The density and volume per atom of crystals that contain tantalum

This table gives 9 crystals that contain tantalum and their density and volume per atom. All values come from rev-vdW-DF2 calculations run in VASP.

\begin{tabular}{lrr}
\hline
crystal & density (g/cm³) & volume per atom (Å³) \\
\hline
Ta3MoTe8 (P-6m2) & 8.66 & 26.505 \\
HfTaSe3S (P3m1) & 7.71 & 22.560 \\
TaSeS (R-3m) & 7.81 & 20.689 \\
Ta4PI (P4mm) & 12.38 & 19.707 \\
TaMoSeS3 (P3m1) & 6.49 & 19.281 \\
TaNbS4 (P1) & 5.77 & 19.271 \\
TaGa2Ni (I4/mmm) & 10.70 & 14.705 \\
TaSi4Ge2C3 (R3m) & 5.64 & 13.966 \\
TaNiSi2 (I4/mmm) & 9.06 & 13.552 \\
\hline
\end{tabular}

The density does not follow the volume per atom in any clear way here. To obtain the density, divide the mean atomic mass by the volume per atom. For mass in u and volume in Å³, a factor of 1.6605 converts the result to g/cm³. Of the crystals in the table, Ta3MoTe8 has the largest volume per atom, at 26.505 Å³. TaNiSi2 has the smallest, at 13.552 Å³.